The degree of spin polarisation near the Fermi level and density of states near the Fermi level shown for these 14 crystals that contain oxygen come from TPSS calculations run in VASP. The crystal structures were relaxed with PBEsol beforehand. The mean atomic mass is not a calculated result but follows from the formula.

| crystal | structure | degree of spin polarisation (%) | mean atomic mass (u) | DOS within 0.2 eV of the Fermi level (states/eV per atom) |
|---|---|---|---|---|
| VFeO4 | Cmmm | 71 | 28.46 | 0.522 |
| ScCoO3 | P4mm | 37 | 30.38 | 0.374 |
| MnZnO2 | P3m1 | 78 | 38.08 | 0.098 |
| MnInO3 | P6_3/mmc | 20 | 43.55 | 0.166 |
| CdNi3O4 | Pm-3m | 73 | 44.06 | 0.175 |
| MoTeO4 | Cmmm | 99 | 47.92 | 0.248 |
| RhMoS2O2 | Cmmm | 26 | 49.16 | 0.456 |
| SrRu2SnO6 | Fm-3m | 9 | 50.45 | 0.360 |
| Sr2HfRuO6 | C2/m | 100 | 55.08 | 0.262 |
| AlFeBi2O6 | C2/m | 60 | 59.68 | 0.277 |
| HfRuSn2O6 | C2/m | 80 | 61.30 | 0.340 |
| BiFeO3 | R3c | 60 | 62.56 | 0.555 |
| TiTaPb2O6 | P4/mmm | 25 | 73.92 | 0.288 |
| VPb2BiO6 | P4/mmm | 31 | 77.03 | 0.072 |

The degree of spin polarisation near the Fermi level ranges from 9 % for SrRu2SnO6 to 100 % for Sr2HfRuO6. Across these crystals, the degree of spin polarisation near the Fermi level gives no clear guide to the density of states near the Fermi level.